For 18 crystals of space group P4/mmm, maximum zone-centre phonon frequency without LO shift and volume per atom were calculated with r2SCAN using the unnamed plane-wave code. The results are tabulated below.

| crystal | max. phonon at Γ, no LO shift (cm⁻¹) | volume per atom (Å³) |
|---|---|---|
| Mn6NiPtN2 | 727.03 | 10.184 |
| Hf2TaNbC4 | 657.46 | 11.769 |
| KLaTi2O6 | 746.06 | 11.924 |
| NiCu2Ag | 240.09 | 12.599 |
| FeNiPt2 | 230.01 | 13.527 |
| CuMo | 253.99 | 13.567 |
| NiAgIr2 | 234.33 | 14.017 |
| InNi2Au | 221.73 | 14.364 |
| Hg3BN3 | 1643.59 | 14.449 |
| AgRh3 | 244.87 | 14.586 |
| TiMo3 | 307.09 | 15.602 |
| GaInS2 | 254.42 | 20.222 |
| Li2MgBi | 324.21 | 20.944 |
| BaPd2As2 | 216.92 | 22.279 |
| Ge2TeS | 111.97 | 23.459 |
| BaHfZn2 | 155.19 | 23.488 |
| Sn2TeS | 98.43 | 28.758 |
| BaSrBiCl | 119.29 | 38.379 |

Crystals with a higher maximum zone-centre phonon frequency without LO shift mostly have a smaller volume per atom. Li2MgBi departs from this. Its maximum zone-centre phonon frequency without LO shift is higher than that of FeNiPt2 (324.21 cm⁻¹ against 230.01 cm⁻¹), yet its volume per atom is larger (20.944 Å³ against 13.527 Å³). The largest volume per atom is found for BaSrBiCl and the smallest volume per atom for Mn6NiPtN2, at 38.379 Å³ and 10.184 Å³.